# Calculated outward shift of the neighbours, maximum gap near the Fermi level and maximum shift of a host atom of point defects in crystals that contain zinc

The calculations covered 8 point defects in crystals that contain zinc. They were done in Quantum ESPRESSO 7.5 with PBEsol. The table records the outward shift of the neighbours, maximum gap near the Fermi level and maximum shift of a host atom for each.

| crystal | crystal structure | defect | mean outward shift of neighbours (Å) | max. gap near the Fermi level (eV) | max. shift of a host atom (Å) |
|---|---|---|---|---|---|
| ZnO | Imm2 | O vacancy, −4.5% biaxial strain in the (110) plane, cell of 31 atoms | -0.249 | 1.9 | 0.310 |
| ZnSiAs2 | I2_12_12_1 | Zn vacancy, −1% biaxial strain in the (100) plane, cell of 31 atoms | -0.260 | 1.0 | 0.275 |
| MgZn2CdO4 | P3m1 | O vacancy (next to 4 Zn), cell of 31 atoms | -0.146 | 0.5 | 0.312 |
| MgZnRh4O8 | F-43m | O vacancy (next to 3 Rh and 1 Zn), cell of 27 atoms | -0.186 | 0.6 | 0.428 |
| MgZn3O4 | P3m1 | O vacancy (site 3 of 4), cell of 31 atoms | -0.075 | 0.9 | 0.294 |
| MgZnO2 | P3m1 | Mg-on-Zn antisite, cell of 36 atoms | -0.008 | 1.9 | 0.032 |
| Zn3TeSeS | P3m1 | Se vacancy, cell of 23 atoms | -0.139 | 0.4 | 0.845 |
| MgZn2Cd3O6 | P3m1 | O vacancy (site 5 of 6), cell of 35 atoms | -0.310 | 0.5 | 0.331 |

We saw a tendency in the table. Where the maximum shift of a host atom was larger, the maximum gap near the Fermi level was mostly smaller. Compare the O vacancy in ZnO with the Zn vacancy in ZnSiAs2. The maximum shift of a host atom of the O vacancy in ZnO was 0.310 Å, that of the Zn vacancy in ZnSiAs2 was 0.275 Å. The maximum gap near the Fermi level came to 1.9 eV and 1.0 eV. So the maximum gap near the Fermi level of the O vacancy in ZnO was larger, against the tendency. The O vacancy in ZnO and the O vacancy in MgZn2CdO4 had nearly the same maximum shift of a host atom, 0.310 Å and 0.312 Å. Their maximum gap near the Fermi level differed clearly: 1.9 eV against 0.5 eV.